The table lists Poisson's ratio, bulk modulus, mean nearest-neighbour distance and Young's modulus for 12 crystals that contain silicon. All values were calculated with PET-OMAD-S in UPET.

```
crystal,structure,Poisson's ratio,bulk modulus (GPa),mean nearest-neighbour distance (Å),Young's modulus (GPa)
Ca2Si,Pnma,0.2425,37,3.00,57
SrSi2,P4_332,0.2742,58,2.66,79
La2SiGe,Amm2,0.3498,67,2.85,60
CdSiAsP,I2_12_12_1,0.2993,72,2.36,87
Zr3Si3N8,P-6,0.3845,116,1.83,81
YNi2Si2,I4/mmm,0.2879,138,2.43,175
ZrPtSi2,Pmc2_1,0.3204,146,2.54,157
LaIr2Si2,I4/mmm,0.2266,154,2.56,253
Ti2TaMoSi4,Pmm2,0.3365,164,2.61,161
Zr2Pd12Si3Ge,P-6,0.3986,182,2.58,111
MoSiC2,P6_3mc,0.3401,211,1.92,203
SiC,NiAs type,0.2252,260,2.03,429
```

Crystals with a higher Young's modulus mostly have a higher bulk modulus as well. Compare YNi2Si2 and Zr2Pd12Si3Ge. For YNi2Si2, the Young's modulus is 175 GPa, for Zr2Pd12Si3Ge it is 111 GPa. So the Young's modulus of YNi2Si2 is higher. But the bulk modulus of YNi2Si2, 138 GPa, is lower than that of Zr2Pd12Si3Ge, 182 GPa. The bulk modulus is highest for SiC (260 GPa) and lowest for Ca2Si (37 GPa). Some of these crystals exist only on paper. Calculations of this kind cannot tell which ones can be made.